## Table of band gap, electron affinity and ionisation energy: films with (001) faces that contain silicon

For 7 films with (001) faces that contain silicon I calculated the band gap, electron affinity and ionisation energy with LDA, using VASP. The results are in the table. Structure relaxation was done earlier, with PBEsol.

| crystal | crystal structure | film | band gap (eV) | electron affinity (eV) | ionisation energy (eV) |
|---|---|---|---|---|---|
| ZrSiO4(001) | I4_1/a | 7.8 Å | 4.139 | 3.61 | 7.75 |
| SiO2(001) | P4_12_12 | 8.8 Å | 3.526 | 4.81 | 8.34 |
| Si3Ge2(001) | C2/m | 5.3 Å, H-capped | 2.096 | 3.29 | 5.39 |
| SiGeO4(001) | P-42_1m | 16.7 Å | 0.879 | 5.81 | 6.69 |
| SiGe(001) | Pmma | 16.6 Å, H-capped | 0.698 | 4.01 | 4.70 |
| Si(001) | diamond | 21.8 Å, H-capped | 0.693 | 4.22 | 4.91 |
| CaMgSi(001) | Pnma | 4.1 Å | 0.428 | 2.42 | 2.85 |

As a rule in this table, a higher ionisation energy goes together with a larger band gap. I note SiO2(001) against ZrSiO4(001) as an exception: the ionisation energy is 8.34 eV vs. 7.75 eV, so the ionisation energy of SiO2(001) is higher, while its band gap, 3.526 eV, is smaller than the 4.139 eV I get for ZrSiO4(001).

Taking only the 3 crystals that contain oxygen, I get a mean band gap of 2.848 eV, against 0.979 eV for all other entries. I get the largest band gap for ZrSiO4(001), at 4.139 eV, and the smallest band gap for CaMgSi(001), at 0.428 eV.